### A table of minimum direct gaps for crystals that contain platinum

Take 9 crystals that contain platinum. Their minimum direct gaps were worked out with HSE06@PBE in GPAW 26.7.0, and that is what the table shows. The geometries used here come from an earlier relaxation with PBE. The mean atomic mass is just the formula worked out, not something the calculations produce.

| crystal | structure | minimum direct gap (eV) | mean atomic mass (u) |
|---|---|---|---|
| PtSnSe4 | Imma | 0.9 | 104.95 |
| Zr2PtSnS8 | C2/m | 1.3 | 62.73 |
| BaPt2Te3 | P4_12_12 | 1.4 | 151.72 |
| Cs2PtBr6 | Fm-3m | 2.5 | 104.48 |
| CsTlPtBr3Cl3 | R3m | 2.7 | 97.60 |
| CsRbPtBr3Cl3 | R3m | 2.8 | 84.39 |
| Sr2PtSO6 | I4/m | 3.2 | 49.84 |
| CaPtB2O6 | R-3 | 4.1 | 35.28 |
| K2PtF6 | P-3m1 | 4.7 | 43.03 |

K2PtF6 comes out with the largest minimum direct gap in the table, 4.7 eV, while PtSnSe4 has the smallest, 0.9 eV. If you sort by mean atomic mass, the minimum direct gaps tend to drop as you go, so a higher mean atomic mass mostly goes with a smaller minimum direct gap. An exception is Cs2PtBr6: its mean atomic mass is higher than that of Zr2PtSnS8 (104.48 u against 62.73 u), yet its minimum direct gap is larger (2.5 eV against 1.3 eV). PtSnSe4 and Cs2PtBr6 have nearly the same mean atomic mass, 104.95 u and 104.48 u, yet their minimum direct gaps are clearly apart, at 0.9 eV and 2.5 eV.